### Computed formation energy and volume per atom of crystals of space group Fd-3m

I calculated formation energy and volume per atom for 14 crystals of space group Fd-3m with PBEsol, using GPAW 26.7.0. The results are collected in the table below.

| crystal | formation energy (eV/atom) | volume per atom (Å³) |
|---|---|---|
| Tl2BrCl | −0.9157 | 33.21 |
| TiO2 | −2.9853 | 24.26 |
| La2AsN | −1.3057 | 22.79 |
| KAlO2 | −2.4732 | 16.25 |
| AuPd | −0.0533 | 15.92 |
| NaTa2O6 | −2.3776 | 15.90 |
| Pb2Bi2O7 | −1.0900 | 14.62 |
| Sn2Bi2O7 | −1.5582 | 13.58 |
| ZrHfC2 | −0.9716 | 12.50 |
| Ge2Bi2O7 | −1.5190 | 11.97 |
| Si2Bi2O7 | −1.9214 | 10.99 |
| TaNbC2 | −0.6636 | 10.97 |
| Sc2Ti2O7 | −3.2625 | 10.59 |
| V3O4 | −2.0435 | 10.22 |

The largest value of formation energy in this set, −0.0533 eV/atom, is that of AuPd. The smallest, −3.2625 eV/atom, is that of Sc2Ti2O7. I see no clear relation between the formation energy and the volume per atom in this table.